Listed are 6 crystals of space group I-42m that contain tellurium with their lattice parameter a, elastic constant C13 and Debye temperature, as calculated by PET-OMat-S+D3(BJ) in UPET.

\begin{tabular}{lrrr}
\hline
crystal & a (Å) & C13 (GPa) & elastic Debye temperature (K) \\
\hline
TlAgHg2Te4 & 6.5363 & 34 & 134.44 \\
InAgHg2Te4 & 6.5186 & 36 & 142.80 \\
AlAgHg2Te4 & 6.4442 & 38 & 151.23 \\
Cu2HgGeTe4 & 6.1583 & 45 & 179.47 \\
MgCu2GeTe4 & 6.1157 & 44 & 198.86 \\
Al2CuAgTe4 & 6.0506 & 45 & 194.12 \\
\hline
\end{tabular}

Values of the Debye temperature range from 134.44 K for TlAgHg2Te4 to 198.86 K for MgCu2GeTe4. A higher Debye temperature mostly goes with a smaller lattice parameter a. The tendency does not hold for MgCu2GeTe4 compared with Al2CuAgTe4. With Debye temperature values of 198.86 K and 194.12 K, their lattice parameters a are 6.1157 Å and 6.0506 Å, so the lattice parameter a of MgCu2GeTe4 is larger.